Using PBEsol in the unnamed plane-wave code, we calculated the mean nearest-neighbour distances of 11 crystals of space group Cm, and the results are collected in the table below. The figure for mean atomic mass is no product of the calculations: the formula fixes it.

```
crystal       mean nearest-neighbour distance (Å)  mean atomic mass (u)
GeSn4Te2S3                                  2.852                  89.9
CdHg3Se4                                    2.646                 128.8
Sn4TeSe2S5                                  2.627                  76.7
SiGe4Sn3                                    2.510                  84.3
SiGe2Sn                                     2.453                  73.0
AlGa3P4                                     2.355                  45.0
Ag10P2S8ICl3                                2.336                  67.9
Zr4Nb2SiCN4                                 2.194                  53.9
Si9GeC4                                     1.950                  26.7
ScAlGa2O6                                   1.871                  30.7
TaAlO4                                      1.812                  45.3
```

For mean nearest-neighbour distance, GeSn4Te2S3 sits at the upper end of the table with 2.852 Å and TaAlO4 at the lower end with 1.812 Å. As a loose trend, the mean atomic mass is higher in those crystals whose mean nearest-neighbour distance is larger. One pair that breaks the pattern is AlGa3P4 and Zr4Nb2SiCN4. Although AlGa3P4 has a larger mean nearest-neighbour distance (2.355 Å, compared with 2.194 Å for Zr4Nb2SiCN4), its mean atomic mass is lower (45.0 u, compared with 53.9 u). Although CdHg3Se4 and Sn4TeSe2S5 barely differ in mean nearest-neighbour distance (2.646 Å and 2.627 Å), their mean atomic mass is clearly different (128.8 u and 76.7 u).